Each row of the table belongs to one of 8 point defects in crystals that contain calcium and shows its substitution energy, change in volume per atom and distance to the site's neighbours, as SevenNet calculates them with SevenNet-l3i5.

```
crystal	crystal structure	defect	substitution energy (eV)	change in volume (%)	mean distance to neighbours (Å)
CaF2	fluorite	Se-doped, cell of 24 atoms	7.25	8.29	2.647
Ca2HN	P-3m1	C-doped, cell of 36 atoms	3.40	1.40	2.468
CaSe	rock salt	Pb-doped, cell of 32 atoms	3.08	1.06	3.060
CaLa2SnO6	R-3	Sb-doped, cell of 40 atoms	1.34	-0.68	2.033
Ca2Ge	I4/mmm	Na-doped, +1.5% biaxial strain in the (001) plane, cell of 24 atoms	0.80	-0.47	3.187
CaIn2Si2	Cmm2	Ge-doped, cell of 30 atoms	-0.60	0.00	2.806
SrCaIr3O8	R3m	F-doped, cell of 26 atoms	-0.76	0.66	2.187
CaFe2As2	I4/mmm	P-doped, cell of 25 atoms	-0.86	-1.25	2.202
```

In most cases, a crystal with a larger change in volume per atom also shows a higher substitution energy. F-doped SrCaIr3O8 runs against this tendency: its change in volume per atom is larger than that of Sb-doped CaLa2SnO6 (0.66 % against -0.68 %), yet its substitution energy is lower (-0.76 eV against 1.34 eV). The smallest change in volume per atom belongs to P-doped CaFe2As2 (-1.25 %), the largest change in volume per atom to Se-doped CaF2 (8.29 %).

All defects here carry no charge, and their energies assume that atoms are exchanged with the pure elements.